Ionisation energy, electron affinity and band gap across films that contain phosphorus

Tabulated are calculated ionisation energy, electron affinity and band gap (r2SCAN, VASP) for 13 films that contain phosphorus. Before these calculations, each structure was relaxed with PBEsol.

| crystal | crystal structure | film | ionisation energy (eV) | electron affinity (eV) | band gap (eV) |
|---|---|---|---|---|---|
| GaPO4(100) | I-4 | 9.9 Å | 8.886 | 5.05 | 3.8 |
| NiP2O6(11-20) | P-31m | 9.0 Å | 7.795 | 5.41 | 2.4 |
| AlP(110) | zinc blende | 3.9 Å | 6.301 | 3.70 | 2.6 |
| AlGaPN(11-20) | P3m1 | 3.5 Å | 5.893 | 3.10 | 2.8 |
| Al3In2P5(11-20) | R3m | 8.0 Å | 5.788 | 4.14 | 1.6 |
| Al4InAs2P3(100) | Imm2 | 4.0 Å | 5.775 | 3.67 | 2.1 |
| Al2InP3(010) | Imm2 | 17.8 Å | 5.770 | 4.47 | 1.3 |
| Al2GaAsP2(100) | Imm2 | 11.7 Å | 5.727 | 4.31 | 1.4 |
| Al3SbAsP(010) | Cm | 8.2 Å | 5.580 | 4.26 | 1.3 |
| AlGaIn3P5(010) | Imm2 | 8.1 Å | 5.498 | 4.08 | 1.4 |
| Al5Sb2P3(100) | I-4m2 | 8.1 Å | 5.126 | 4.27 | 0.9 |
| In3SbAsP(010) | Imm2 | 4.4 Å | 4.971 | 3.69 | 1.3 |
| Na3P(0001) | P6_3/mmc | 4.4 Å | 2.580 | 1.81 | 0.8 |

Extremes of band gap: GaPO4(100) at 3.8 eV and Na3P(0001) at 0.8 eV. Band gap and ionisation energy tend to increase together across the table. An exception is AlGaIn3P5(010): its band gap is larger than that of Al2InP3(010) (1.4 eV against 1.3 eV), yet its ionisation energy is lower (5.498 eV against 5.770 eV). Likewise, the larger band gap of AlGaPN(11-20) relative to NiP2O6(11-20) (2.8 eV vs. 2.4 eV) coincides with a lower ionisation energy (5.893 eV vs. 7.795 eV).